Calculations with PBEsol in Quantum ESPRESSO 7.5 provided the Young's modulus, effective electron mass, density and elastic constant C13 of 12 crystals that contain fluorine, which are listed in the table below.

| crystal | structure | Young's modulus (GPa) | electron mass (mₑ) | density (g/cm³) | C13 (GPa) |
|---|---|---|---|---|---|
| CaPbF4 | R-3m | 76 | 0.6 | 5.90 | 64.2 |
| LaTeF | P4/nmm | 98 | 0.4 | 6.96 | 59.0 |
| SrZnNF | P4/nmm | 78 | 0.3 | 5.54 | 52.4 |
| BaAgSF | P4/nmm | 73 | 0.4 | 6.05 | 47.5 |
| CaClF | P4/nmm | 76 | 0.6 | 3.14 | 46.1 |
| GaF3 | R-3c | 97 | 0.5 | 4.47 | 33.7 |
| BaIF | P4/nmm | 44 | 0.5 | 5.60 | 27.1 |
| BaYSe2F | P4/mmm | 84 | 0.3 | 5.07 | 17.2 |
| KClF4 | I4/mcm | 22 | 1.6 | 2.48 | 16.6 |
| CsKF2 | P4/mmm | 34 | 0.5 | 3.78 | 14.3 |
| CaIF | P4/nmm | 34 | 0.6 | 4.33 | 8.0 |
| NaPF6 | R-3 | 18 | 0.7 | 2.51 | 7.1 |

For most pairs of crystals, the one with the higher Young's modulus also has the higher elastic constant C13. The trend does not hold for BaYSe2F and BaAgSF. Although the Young's modulus of BaYSe2F is higher, at 84 GPa compared with 73 GPa, its elastic constant C13 is lower: 17.2 GPa against 47.5 GPa. The elastic constant C13 of LaTeF is 59.0 GPa and that of GaF3 is 33.7 GPa, a clear difference, even though their Young's modulus is nearly equal at 98 GPa and 97 GPa.